The entries in the table are the lattice parameter c and mean nearest-neighbour distance of 6 crystals of space group R-3m that contain platinum, computed with optB88-vdW in VASP 6.6.1.

| crystal | c (Å) | mean nearest-neighbour distance (Å) |
|---|---|---|
| Au5Pt3 | 14.3966 | 2.87 |
| Ti2Co3Pt3 | 13.0189 | 2.67 |
| Cu5Pt3 | 12.8404 | 2.65 |
| Ag5Pt3 | 14.2692 | 2.84 |
| Pd5Pt3 | 13.6998 | 2.79 |
| CoPtO2 | 17.9338 | 1.94 |

Between the mean nearest-neighbour distance and the lattice parameter c there is no clear relation in this table.